Listed here are 7 crystals with the half-Heusler structure together with their lattice parameter a and band gap. The calculations used OFR2 as implemented in VASP. The column of mean atomic mass is taken from the formulas alone.

```
crystal	a (Å)	mean atomic mass (u)	band gap (eV)
LiInSn	6.437	80	0.000
InAuSn	6.594	144	0.000
InNiSn	6.138	97	0.000
InCuSn	6.311	99	0.000
ZrAlAu	6.256	105	0.638
HfAlAu	6.208	134	0.769
TiAlAu	6.038	91	0.805
```

The largest lattice parameter a in the table belongs to InAuSn, at 6.594 Å, and the smallest to TiAlAu, at 6.038 Å. Crystals with a larger band gap mostly have a smaller lattice parameter a. Compare ZrAlAu with InNiSn. ZrAlAu has the larger band gap, 0.638 eV against 0.000 eV, and still its lattice parameter a of 6.256 Å is larger than the 6.138 Å of InNiSn. TiAlAu 6.038 Å, ZrAlAu 6.256 Å, HfAlAu 6.208 Å: one element steps down its group, yet the lattice parameter a does not move steadily either way.